Crystals that contain aluminium: formation energy and density from calculation

For 11 crystals that contain aluminium, the formation energy and density were computed with SevenNet-l3i5+D3(BJ) in SevenNet, and the results appear in the table. Unlike the other columns, the mean atomic mass required no calculation beyond the formula.

| crystal | formation energy (eV/atom) | density (g/cm³) | mean atomic mass (u) |
|---|---|---|---|
| Al3In5As4P4 (Cm) | -0.2903 | 4.52 | 67.4 |
| LaAlCu2O4 (C2/m) | -2.0279 | 5.45 | 44.6 |
| Al4GaAs2P3 (P1) | -0.5030 | 3.31 | 42.0 |
| Al2SeS (P-6m2) | -0.7843 | 3.01 | 41.2 |
| AlInO3 (R32) | -2.2864 | 5.89 | 38.0 |
| Rb2KAlF6 (Fm-3m) | -3.2955 | 3.51 | 35.1 |
| SrZrAl2O6 (R32) | -3.0851 | 5.35 | 32.9 |
| ScAlGa2O6 (R3) | -2.5965 | 5.13 | 30.7 |
| Mg2AlGa3O8 (R-3m) | -2.4194 | 4.74 | 29.5 |
| ScAlO3 (C2/m) | -3.3290 | 3.52 | 24.0 |
| ScAlO3 (R3m) | -3.3264 | 3.82 | 24.0 |

No crystal in the table exceeded the formation energy of Al3In5As4P4, which came to -0.2903 eV/atom, and none fell below the -3.3290 eV/atom of ScAlO3 (C2/m). Broadly, the crystals with the higher formation energies were also those with the higher mean atomic masses. Not every pair followed this tendency. Mg2AlGa3O8 had the higher formation energy (-2.4194 eV/atom against -3.2955 eV/atom for Rb2KAlF6), yet its mean atomic mass was lower: 29.5 u against 35.1 u. Among the 7 crystals that contain oxygen, the formation energy averaged -2.7244 eV/atom, against -1.2183 eV/atom among the rest.